## Calculated maximum zone-centre phonon frequency without LO shift, band gap and mean nearest-neighbour distance of crystals that contain sulfur

Calculations with PBEsol in the unnamed code supply the maximum zone-centre phonon frequency without LO shift, band gap and mean nearest-neighbour distance of the 13 crystals that contain sulfur shown below.

<table>
<tr><th>crystal</th><th>max. phonon at Γ, no LO shift (cm⁻¹)</th><th>band gap (eV)</th><th>mean nearest-neighbour distance (Å)</th></tr>
<tr><td>Zn3HgTeS3 (Cm)</td><td>297.42</td><td>0.00</td><td>2.405</td></tr>
<tr><td>HfVS4 (P2_1/m)</td><td>358.53</td><td>0.00</td><td>2.435</td></tr>
<tr><td>SnPb6S7 (R-3m)</td><td>234.07</td><td>0.00</td><td>2.934</td></tr>
<tr><td>LiBiS3 (R-3c)</td><td>405.30</td><td>0.00</td><td>2.426</td></tr>
<tr><td>CaPdS2O (Cmcm)</td><td>514.62</td><td>0.00</td><td>2.189</td></tr>
<tr><td>Ag2HgGeSe2S2 (Fmm2)</td><td>336.53</td><td>0.00</td><td>2.388</td></tr>
<tr><td>NbAgS3 (R3c)</td><td>430.81</td><td>0.23</td><td>2.364</td></tr>
<tr><td>GaInS3 (R3c)</td><td>347.08</td><td>0.35</td><td>2.417</td></tr>
<tr><td>ZrSO (P4/nmm)</td><td>567.02</td><td>0.59</td><td>2.356</td></tr>
<tr><td>LuAgS2 (I4_1/amd)</td><td>296.81</td><td>0.61</td><td>2.655</td></tr>
<tr><td>Zn3CdSe2S2 (R3m)</td><td>330.74</td><td>1.21</td><td>2.380</td></tr>
<tr><td>NaInS2 (I-42d)</td><td>326.57</td><td>1.95</td><td>2.538</td></tr>
<tr><td>ZnS (R3m)</td><td>337.90</td><td>2.11</td><td>2.319</td></tr>
</table>

Of the crystals in the table, SnPb6S7 has the largest mean nearest-neighbour distance, at 2.934 Å, and CaPdS2O the smallest, at 2.189 Å. Crystals with a larger mean nearest-neighbour distance tend, on the whole, to have a lower maximum zone-centre phonon frequency without LO shift. Compare HfVS4 and Zn3CdSe2S2: the mean nearest-neighbour distance is larger for HfVS4 (2.435 Å against 2.380 Å), whereas the maximum zone-centre phonon frequency without LO shift of HfVS4 is higher (358.53 cm⁻¹ against 330.74 cm⁻¹). This does not follow the tendency. LiBiS3 and Ag2HgGeSe2S2 also run counter to the general trend: with 2.426 Å against 2.388 Å, LiBiS3 has the larger mean nearest-neighbour distance, while its maximum zone-centre phonon frequency without LO shift (405.30 cm⁻¹) is higher than that of Ag2HgGeSe2S2 (336.53 cm⁻¹). Although the mean nearest-neighbour distance of ZrSO (2.356 Å) is close to that of Zn3CdSe2S2 (2.380 Å), their maximum zone-centre phonon frequencies without LO shift differ markedly: 567.02 cm⁻¹ against 330.74 cm⁻¹.

Band gaps from PBEsol tend to be smaller than experimental values. The present calculations say nothing about whether each of these crystals can be made, and a number of them remain hypothetical.